Below, substitution energy, change in volume per atom and distance to the site's neighbours for 9 point defects in crystals that contain palladium. All of it was calculated in UPET at the PET-OMat-S level.

| crystal | crystal structure | defect | substitution energy (eV) | change in volume (%) | mean distance to neighbours (Å) |
|---|---|---|---|---|---|
| CoPdSi4 | P4/mmm | Fe-doped, cell of 24 atoms | -0.112 | -2.685 | 2.3611 |
| Pd2Si | P-62m | Zn-doped, cell of 27 atoms | 1.281 | 0.046 | 2.5726 |
| CuPd | CsCl type | Ni-doped, cell of 32 atoms | 0.423 | -0.206 | 2.5884 |
| PdIrGe | P4/nmm | Co-doped, cell of 24 atoms | -0.069 | -1.558 | 2.6937 |
| AlPd | P2_13 | Ni-doped, cell of 32 atoms | 0.708 | -0.943 | 2.7632 |
| Pd | fcc | Pt-doped, cell of 27 atoms | -0.133 | -0.023 | 2.7879 |
| Li2InPd | F-43m | Pb-doped, cell of 32 atoms | 0.277 | 0.715 | 2.8165 |
| TaPd3 | I4/mmm | Au-doped, cell of 36 atoms | 0.527 | 0.352 | 2.8262 |
| MgPd5P | P4/mmm | Cd-doped, cell of 28 atoms | 0.956 | 0.737 | 2.8608 |

The change in volume per atom spans from Fe-doped CoPdSi4, at -2.685 %, to Cd-doped MgPd5P, at 0.737 %. A larger distance to the site's neighbours usually comes with a larger change in volume per atom here, with some exceptions. The trend fails for Ni-doped AlPd and Zn-doped Pd2Si. Ni-doped AlPd leads in distance to the site's neighbours, 2.7632 Å to 2.5726 Å, and yet its change in volume per atom of -0.943 % is smaller than the 0.046 % of Zn-doped Pd2Si. The defects are neutral, and their energies refer to atoms exchanged with the pure elements.